## Results for crystals of three elements: density of states near the Fermi level, formation energy and volume per atom

For 10 crystals of three elements, the density of states near the Fermi level, formation energy and volume per atom were calculated with revTPSS in VASP 6.6.1. The values are collected in the following table. The mean atomic mass in the table is not a calculated result but follows directly from the chemical formula.

```
crystal   structure  DOS within 0.2 eV of the Fermi level (states/eV per atom)  formation energy (eV/atom)  volume per atom (Å³)  mean atomic mass (u)
VMoN2         P-3m1                                                       0.48                      -0.803                   9.3                 43.73
Cu3SbS4       P-43m                                                       0.39                       0.091                  19.8                 55.08
Ti2TaSi2     P4/mbm                                                       0.43                      -0.855                  14.9                 66.57
MgScAg2     Heusler                                                       0.67                      -0.258                  18.6                 71.25
ScAlAg2     Heusler                                                       0.38                      -0.335                  17.4                 71.92
TaNbC2       P4/mmm                                                       0.33                      -0.725                  11.1                 74.47
Ta2VC3        P-3m1                                                       0.39                      -0.653                  10.4                 74.81
TaMoN2        P-6m2                                                       0.46                      -0.732                  10.5                 76.23
TaWC2          Pmm2                                                       0.61                      -0.270                  10.8                 97.20
In5Sb4As        R3m                                                       0.04                      -0.050                  33.8                113.61
```

Of all entries, Cu3SbS4 shows the highest formation energy and Ti2TaSi2 the lowest, with values of 0.091 eV/atom and -0.855 eV/atom. For most pairs of crystals, the one with the higher formation energy also has the larger volume per atom. The comparison of Ta2VC3 with Ti2TaSi2 departs from the trend: the formation energy is -0.653 eV/atom for Ta2VC3 and -0.855 eV/atom for Ti2TaSi2, but the volume per atom is 10.4 Å³ and 14.9 Å³, so Ta2VC3 has the smaller value. The 5 crystals that contain tantalum have a mean formation energy of -0.647 eV/atom, while the others average -0.271 eV/atom.